**Computed band gap, transverse speed of sound, mean nearest-neighbour distance and shear modulus for crystals that contain oxygen**

Listed below are the band gap, transverse speed of sound, mean nearest-neighbour distance and shear modulus of 9 crystals that contain oxygen. All values are calculated, with r2SCAN as the method and the unnamed code as the program.

```
crystal           structure  band gap (eV)  transverse speed of sound (km/s)  mean nearest-neighbour distance (Å)  shear modulus (GPa)
Al2SiO5                Cmcm          6.585                               5.9                               1.7738               128.70
CaSiO3     cubic perovskite          4.888                               6.4                               1.9334               170.82
YSc2InO6                 R3          4.554                               3.8                               2.1101                72.76
V2Cd2O7                C2/m          2.855                               2.5                               1.8022                30.03
LiTa2AgO6               R32          2.417                               3.1                               2.0321                80.86
BaCaTi2O6             Fm-3m          2.241                               4.8                               2.1268               118.65
TiO2                 rutile          2.220                               5.3                               1.9479               119.56
Y2O3                  P-4m2          2.081                               3.2                               2.2646                47.94
BaLaTi2O6             Fm-3m          0.000                               4.1                               2.1458               107.15
```

A higher shear modulus is, for the most part, accompanied by a higher transverse speed of sound. The comparison of LiTa2AgO6 with YSc2InO6 runs against this tendency. Although the shear modulus of LiTa2AgO6 is higher, at 80.86 GPa compared with 72.76 GPa, its transverse speed of sound of 3.1 km/s is lower than the 3.8 km/s of YSc2InO6. The highest shear modulus in the table belongs to CaSiO3 (170.82 GPa), the lowest to V2Cd2O7 (30.03 GPa).